# Crystals of two elements: calculated minimum direct gap and mean nearest-neighbour distance

Using rSCAN as implemented in GPAW, we computed the minimum direct gap and mean nearest-neighbour distance of 9 crystals of two elements. The table below summarizes these values. Unlike the other columns, the mean atomic mass comes from the formula rather than from the calculations.

```
crystal    structure  minimum direct gap (eV)  mean nearest-neighbour distance (Å)  mean atomic mass (u)
CdSe        wurtzite                    1.055                               2.6506                 95.69
Si3Ge5         P-43m                    0.754                               2.4129                 55.93
SiGe            Ama2                    0.677                               2.3809                 50.36
PtS         P4_2/mmc                    0.689                               2.3224                113.57
CuCl     zinc blende                    0.936                               2.3198                 49.50
SnC           P6_3mc                    1.156                               2.1782                 65.36
GaN        NiAs type                    2.211                               2.1298                 41.87
GeC           P6_3mc                    3.545                               1.9767                 42.32
MgC2          I4/mmm                    3.836                               1.5615                 16.11
```

- Crystals with a larger minimum direct gap tend to have a smaller mean nearest-neighbour distance.
- An exception is CdSe: its minimum direct gap is larger than that of PtS (1.055 eV against 0.689 eV), yet its mean nearest-neighbour distance is larger (2.6506 Å against 2.3224 Å).
- Of all the entries, CdSe reaches the largest mean nearest-neighbour distance, 2.6506 Å, whereas MgC2 shows the smallest, 1.5615 Å.